Calculated substitution energy, distance to the site's neighbours and change in volume per atom for zirconium-doped crystals that contain nitrogen

The table lists substitution energy, distance to the site's neighbours and change in volume per atom for 9 zirconium-doped crystals that contain nitrogen. All values were calculated with PET-OMAD-S in UPET.

| crystal | crystal structure | defect | substitution energy (eV) | mean distance to neighbours (Å) | change in volume (%) |
|---|---|---|---|---|---|
| HfWCN | P3m1 | Zr-doped, cell of 36 atoms | −0.008 | 2.3339 | 0.17 |
| YNbN2 | P6_3/mmc | Zr-doped, cell of 32 atoms | −0.869 | 2.2783 | 0.94 |
| Hf2TiC2N | I4mm | Zr-doped, cell of 30 atoms | 0.121 | 2.2677 | 0.27 |
| TaN | WC type | Zr-doped, cell of 36 atoms | −0.623 | 2.2643 | 0.65 |
| Ta2NbN3 | R32 | Zr-doped, cell of 24 atoms | −0.630 | 2.2627 | 1.01 |
| TaNbN2 | P-6m2 | Zr-doped, cell of 36 atoms | −0.697 | 2.2623 | 0.65 |
| HfTiN2 | P3m1 | Zr-doped, cell of 48 atoms | −0.043 | 2.2533 | 0.16 |
| NbMo3N4 | P-6m2 | Zr-doped, cell of 32 atoms | −0.456 | 2.2370 | 0.80 |
| ScN | rock salt | Zr-doped, cell of 32 atoms | −0.298 | 2.2201 | 0.35 |

There is a tendency here. A higher substitution energy mostly means a smaller change in volume per atom. Compare Zr-doped Hf2TiC2N with Zr-doped HfTiN2. Zr-doped Hf2TiC2N has the higher substitution energy: 0.121 eV against −0.043 eV. Its change in volume per atom is larger, though: 0.27 % against 0.16 %. Split the table in two. The 3 crystals that contain hafnium have a mean change in volume per atom of 0.20 %. The rest have a mean of 0.73 %. Zr-doped Ta2NbN3 has the largest change in volume per atom, at 1.01 %. Zr-doped HfTiN2 has the smallest, at 0.16 %. The substitution energy of Zr-doped TaN is −0.623 eV. For Zr-doped Ta2NbN3, it is −0.630 eV, nearly the same. But the change in volume per atom values are 0.65 % and 1.01 %. The defect energies assume neutral defects. The reference for exchanged atoms is the pure elements.